For 8 crystals that contain silicon, the table gives the volume per atom and effective hole mass. These are calculated values, obtained with rSCAN in GPAW. The mean atomic mass column is derived from the formula and is not a computed property.

| crystal | structure | volume per atom (Å³) | hole mass (mₑ) | mean atomic mass (u) |
|---|---|---|---|---|
| CrSi2 | P6_422 | 11.7 | 1.1 | 36.06 |
| YInSi2O7 | C2 | 12.4 | 2.5 | 33.81 |
| LuYSi2O7 | C2 | 12.8 | 2.6 | 39.28 |
| Si2Ge | P-3m1 | 21.0 | 0.2 | 42.93 |
| ZnAl2SiAs4 | I-42m | 22.2 | 0.3 | 55.89 |
| ZnAlGaSiAs4 | I-4 | 22.2 | 0.2 | 61.23 |
| ZnGa2SiAs4 | I-42m | 22.2 | 0.2 | 66.57 |
| SiS2 | I-42d | 22.3 | 1.1 | 30.74 |

Crystals with a larger effective hole mass tend to have a lower mean atomic mass, though the trend has exceptions. Compare LuYSi2O7 with SiS2. The effective hole mass is 2.6 mₑ for LuYSi2O7 and 1.1 mₑ for SiS2, so LuYSi2O7 has the larger effective hole mass. Even so, its mean atomic mass is higher: 39.28 u against 30.74 u. The 3 crystals that contain zinc have a mean effective hole mass of 0.2 mₑ. The others average 1.5 mₑ. Calculations of this kind do not tell whether all of these crystals can be made, and some of them exist only on paper.